For 9 films with (100) faces we collect here the minimum direct gap, electron affinity and ionisation energy, obtained from calculations with PBE+D3(BJ) in CP2K. Before these calculations, all structures were relaxed with r2SCAN.

| crystal | crystal structure | film | minimum direct gap (eV) | electron affinity (eV) | ionisation energy (eV) |
|---|---|---|---|---|---|
| AlGa2Sb2As(100) | Imm2 | 4.3 Å | 0.86 | 4.1 | 4.948 |
| AlGa4As5(100) | Imm2 | 8.1 Å | 1.11 | 3.8 | 4.887 |
| BaCdPF(100) | P4/nmm | 13.1 Å | 1.15 | 2.4 | 3.575 |
| Ca4P2O(100) | I4/mmm | 4.5 Å | 1.31 | 1.8 | 3.102 |
| AlGa2N3(100) | Imm2 | 4.7 Å | 1.49 | 4.0 | 5.323 |
| Al4GaP5(100) | Imm2 | 7.8 Å | 1.50 | 4.2 | 5.703 |
| SrBiClO2(100) | Cmcm | 8.5 Å | 1.53 | 4.2 | 5.681 |
| GaAlN2(100) | P-4m2 | 11.0 Å | 2.29 | 3.6 | 5.581 |
| Mg2Ge3O8(100) | C2/m | 9.7 Å | 3.43 | 2.3 | 5.462 |

There is a general tendency for the electron affinity to be larger where the ionisation energy is higher. The tendency breaks down for GaAlN2(100) and AlGa2Sb2As(100): GaAlN2(100) has the higher ionisation energy of the two (5.581 eV against 4.948 eV), yet its electron affinity (3.6 eV) is smaller than that of AlGa2Sb2As(100) (4.1 eV). If we separate out the 5 crystals that contain gallium, their mean electron affinity comes to 3.9 eV, while the rest average 2.7 eV.